We calculated the minimum optical phonon frequency, elastic constant C11 and maximum zone-centre phonon frequency without LO shift of 13 crystals that contain gallium with PET-OMat-S, using UPET. The results are summarized in the table.

| crystal | min. optical phonon at Γ (cm⁻¹) | C11 (GPa) | max. phonon at Γ, no LO shift (cm⁻¹) |
|---|---|---|---|
| Ga2NiPt4Re (R-3m) | 29.3 | 249.9 | 225 |
| Ga7Sb3P4 (R3m) | 29.9 | 104.8 | 346 |
| GaIn5As3P3 (P3m1) | 30.8 | 94.1 | 313 |
| GaIn5P6 (P3m1) | 35.3 | 105.1 | 341 |
| AlGa4Sb3P2 (R3m) | 35.5 | 97.7 | 337 |
| GaSnTe2 (P4/mmm) | 37.2 | 66.4 | 82 |
| Ga2SnTe (I-42d) | 41.8 | 52.0 | 221 |
| YGaIn3N5 (R3m) | 41.8 | 186.8 | 633 |
| GaIn2Sb2As (I-4m2) | 43.4 | 76.0 | 200 |
| Al2GaSb3 (P3m1) | 43.9 | 91.9 | 316 |
| AlGa2As2N (I-4m2) | 76.7 | 158.4 | 446 |
| CaGa2 (cubic Laves) | 91.5 | 89.7 | 199 |
| AlGa4P5 (I-4) | 112.2 | 132.8 | 420 |

As a rule, the maximum zone-centre phonon frequency without LO shift is higher where the elastic constant C11 is higher, though the trend is not strict. For Ga2NiPt4Re and Ga7Sb3P4, the relation is reversed. The elastic constant C11 of Ga2NiPt4Re is higher (249.9 GPa against 104.8 GPa), but its maximum zone-centre phonon frequency without LO shift is lower (225 cm⁻¹ against 346 cm⁻¹). The highest maximum zone-centre phonon frequency without LO shift in the table belongs to YGaIn3N5, at 633 cm⁻¹, and the lowest to GaSnTe2, at 82 cm⁻¹.